Survey of band gap and effective hole mass in crystals that contain lead

Listed below are 17 crystals that contain lead with their band gap and effective hole mass. All values were computed with LDA using the unnamed code.

```
crystal               structure  band gap (eV)  hole mass (mₑ)
LaZrAlPbO6                F-43m            3.0           0.823
Cs2Pb2IBr2Cl3              Pmm2            1.4           0.198
Pb4ICl7                      Pm            2.9           1.553
Ti2SnPb3O9                   Cm            2.2           0.583
TaPb2BiO6                  Amm2            1.3           0.581
Cs2Pb2I3Cl3                Pmmm            1.2           0.141
PbTiO3         cubic perovskite            1.5           0.398
BaHf2PbO6                  I4mm            3.4           1.038
Cs2ZnPbBr6                 Pmm2            1.8           0.239
Cs2MgPbBr6                 Pmm2            1.9           0.258
Cs2Pb2I2BrCl3              Pmmm            1.1           0.122
Mg3Pb5Te6Se2                 Cm            0.5           0.588
LaAlSnPbO6                F-43m            3.3           1.067
CsPbBrCl2                P4/mmm            1.2           0.132
SrTiSnPbO6                 Pmm2            2.8           0.620
MgZn3Pb2Se6                P31m            0.5           0.440
Cs2CdPbBr6                 Pmm2            0.5           0.213
```

The effective hole mass hardly separates Ti2SnPb3O9 (0.583 mₑ) from Mg3Pb5Te6Se2 (0.588 mₑ). Their band gaps, 2.2 eV and 0.5 eV, differ distinctly. Crystals with a larger effective hole mass tend to have a larger band gap as well. Mg3Pb5Te6Se2 and Cs2Pb2IBr2Cl3 depart from this. Mg3Pb5Te6Se2 has the larger effective hole mass (0.588 mₑ against 0.198 mₑ), yet its band gap is smaller (0.5 eV against 1.4 eV).

Calculations of this kind do not show whether all of these crystals can be made. Some exist only on paper.